# Density and mean nearest-neighbour distance for a set of crystals that contain niobium

For 15 crystals that contain niobium, density and mean nearest-neighbour distance were computed with VASP 6.6.1 at the PBE level and are collected below. The formula alone determines the mean atomic mass listed in the table.

| crystal | structure | density (g/cm³) | mean nearest-neighbour distance (Å) | mean atomic mass (u) |
|---|---|---|---|---|
| Li2ScNbS4 | P2/m | 3.42 | 2.551 | 35 |
| NbAl3O7 | Cmmm | 4.07 | 1.894 | 26 |
| NbSbSe4 | Cmmm | 5.35 | 2.623 | 88 |
| SrNbO3 | P4/mbm | 5.69 | 2.172 | 46 |
| NbAlMoC | P-6m2 | 6.72 | 2.314 | 57 |
| Hf2TiNbO8 | P-1 | 7.18 | 2.027 | 52 |
| NbCrN2 | Pmm2 | 7.41 | 2.125 | 43 |
| NbRu4MoC6 | P-6m2 | 9.00 | 2.156 | 55 |
| Ta4Nb4As3P5 | Pm | 9.24 | 2.550 | 92 |
| ZrNbWN3 | I4mm | 10.24 | 2.172 | 68 |
| Ta2NbVC4 | P4/mmm | 10.65 | 2.210 | 69 |
| NbReP | Pnma | 11.60 | 2.511 | 103 |
| Hf2Nb | P-3m1 | 11.70 | 2.941 | 150 |
| Hf2Ta2NbC5 | Imm2 | 12.36 | 2.251 | 87 |
| Hf3NbN4 | C2/m | 12.38 | 2.229 | 86 |

The data show a tendency for mean atomic mass to be higher where mean nearest-neighbour distance is larger. This does not hold for Li2ScNbS4 and ZrNbWN3: Li2ScNbS4 has the larger mean nearest-neighbour distance (2.551 Å against 2.172 Å), but its mean atomic mass is lower (35 u against 68 u). As PBE usually overestimates volumes slightly, the densities obtained are slightly too low. These results do not establish that every crystal listed can be made, and some are known only from calculations.